Calculated density and volume per atom of crystals of space group P6_3/mmc

The density and volume per atom of 16 crystals of space group P6_3/mmc were computed with VASP, using r2SCAN, and are shown in the following table. One column, the mean atomic mass, comes from the formula rather than from the calculations.

| crystal | density (g/cm³) | mean atomic mass (u) | volume per atom (Å³) |
|---|---|---|---|
| Pb | 11.1 | 207.2 | 30.9 |
| Cd | 8.7 | 112.4 | 21.4 |
| WSe2 | 8.7 | 113.9 | 21.8 |
| Ni2Si | 7.6 | 48.5 | 10.7 |
| BiSe2 | 7.1 | 122.3 | 28.5 |
| SnSe2 | 6.6 | 92.2 | 23.2 |
| PbSe | 6.6 | 143.1 | 36.0 |
| ZnO | 5.9 | 40.7 | 11.4 |
| InO2 | 5.8 | 48.9 | 13.9 |
| InSb | 5.8 | 118.3 | 34.0 |
| As2S | 5.1 | 60.6 | 19.8 |
| SiSe3 | 4.3 | 66.2 | 25.4 |
| Ti2AlC | 4.0 | 33.7 | 13.9 |
| BeS | 1.9 | 20.5 | 18.1 |
| N | 0.9 | 14.0 | 26.3 |
| H | 0.1 | 1.0 | 16.4 |

In most cases, the crystals with a larger volume per atom are also those with a higher mean atomic mass. The tendency does not hold for N and InO2. With 26.3 Å³ against 13.9 Å³, N has the larger volume per atom, but with 14.0 u against 48.9 u, its mean atomic mass is lower. The mean volume per atom is 27.0 Å³ for the 5 crystals that contain selenium and 19.7 Å³ for all others. The volume per atom ranges from 10.7 Å³ for Ni2Si to 36.0 Å³ for PbSe.